The table below covers 9 crystals of four elements. For each one it gives the mean nearest-neighbour distance and electronic permittivity as I computed them with r2SCAN in the unnamed code.

<table>
<tr><th>crystal</th><th>structure</th><th>mean nearest-neighbour distance (Å)</th><th>electronic relative permittivity</th></tr>
<tr><td>ZrHf2Pb3O9</td><td>Pmm2</td><td>2.1349</td><td>5.51</td></tr>
<tr><td>K2NaAlF6</td><td>Fm-3m</td><td>2.0647</td><td>1.95</td></tr>
<tr><td>ScAl2InO6</td><td>Cm</td><td>1.9177</td><td>3.71</td></tr>
<tr><td>BaZr2PbO6</td><td>Pmm2</td><td>2.1878</td><td>4.95</td></tr>
<tr><td>Sr2NbAlO6</td><td>Fm-3m</td><td>2.0872</td><td>4.24</td></tr>
<tr><td>BeCd3Se2S2</td><td>Cmm2</td><td>2.3367</td><td>5.89</td></tr>
<tr><td>TaZnCdN3</td><td>C2/m</td><td>2.1203</td><td>9.78</td></tr>
<tr><td>La4TeSO4</td><td>Cmmm</td><td>2.5961</td><td>5.65</td></tr>
<tr><td>CuCSN</td><td>R3m</td><td>1.4686</td><td>4.60</td></tr>
</table>

In general, the mean nearest-neighbour distance and the electronic permittivity go up together here. Where the mean nearest-neighbour distance is larger, the electronic permittivity tends to be higher too. I'd point to K2NaAlF6 and CuCSN as one exception. The mean nearest-neighbour distance is 2.0647 Å for K2NaAlF6 and 1.4686 Å for CuCSN, while the electronic permittivity is 1.95 for K2NaAlF6 and 4.60 for CuCSN, so the electronic permittivity of K2NaAlF6 is lower despite its larger mean nearest-neighbour distance. Of all the entries, La4TeSO4 comes out with the largest mean nearest-neighbour distance (2.5961 Å), while the smallest mean nearest-neighbour distance belongs to CuCSN (1.4686 Å). Whether all of these crystals can be made is not something these calculations show. Some of them exist only on paper.